Calculations with LDA, performed in Quantum ESPRESSO, provide the band gap, electron affinity, surface energy and ionisation energy of the 9 films with (100) faces that contain oxygen gathered in the following table.

```
crystal        crystal structure    film  band gap (eV)  electron affinity (eV)  surface energy (J/m²)  ionisation energy (eV)
HfSnO4(100)                 Cmmm  10.1 Å            1.1                   6.394                    1.3                   7.537
ZrTiO4(100)                I-4m2   3.9 Å            3.7                   3.799                    0.8                   7.463
AlGaO3(100)                 C2/m  11.5 Å            3.3                   3.794                    0.9                   7.059
Li2HfO3(100)                C2/m  14.0 Å            4.2                   2.120                    0.7                   6.281
HfO2(100)               P4_2/nmc  14.1 Å            3.8                   2.168                    1.6                   5.970
Zr2TeSO2(100)               P2_1  17.4 Å            1.0                   4.560                    1.1                   5.530
Sr2MgWO6(100)               I4/m   5.5 Å            2.7                   2.476                    1.4                   5.215
MgZn2O3(100)                C2/m   8.9 Å            0.5                   4.470                    2.0                   4.991
ZrO2(100)               P4_2/nmc   5.3 Å            2.5                   2.415                    2.0                   4.884
```

At one end of the range stands Li2HfO3(100), with a band gap of 4.2 eV, and at the other MgZn2O3(100), with 0.5 eV. Crystals with a larger electron affinity tend to have a smaller band gap. An example of an exception is provided by ZrTiO4(100) and ZrO2(100). The electron affinity is larger for ZrTiO4(100) (3.799 eV) than for ZrO2(100) (2.415 eV), but the band gap is larger for ZrTiO4(100), at 3.7 eV against 2.5 eV.